For 13 films with (111) faces, MEAM calculations in LAMMPS yield the surface energy and mean nearest-neighbour distance shown in the table.

```
crystal	crystal structure	film	surface energy (J/m²)	mean nearest-neighbour distance (Å)
Ni3Pd(111)	Cu3Au type	6.3 Å	1.500	2.53
Rh(111)	fcc	15.3 Å	2.601	2.69
Ni(111)	fcc	16.3 Å	1.599	2.48
Cu3Pd(111)	Cu3Au type	10.6 Å	1.294	2.53
Pt(111)	fcc	20.6 Å	1.708	2.77
Cu(111)	fcc	4.2 Å	1.153	2.47
Ag(111)	fcc	16.4 Å	0.833	2.86
Pd(111)	fcc	6.8 Å	1.434	2.74
Ir(111)	fcc	15.5 Å	2.837	2.72
Fe3Pt(111)	Cu3Au type	6.5 Å	2.324	2.58
W(111)	bcc	10.9 Å	4.006	2.64
NiCu2(111)	fluorite	9.5 Å	0.942	2.33
TiCo3(111)	Cu3Au type	4.1 Å	2.263	2.41
```

Ag(111) has the largest mean nearest-neighbour distance in the table, at 2.86 Å, and NiCu2(111) the smallest, at 2.33 Å. Across the table, the mean nearest-neighbour distance and the surface energy vary without a clear connection. Pd(111) and Ir(111) agree closely in mean nearest-neighbour distance at 2.74 Å and 2.72 Å, but their surface energies of 1.434 J/m² and 2.837 J/m² are clearly apart.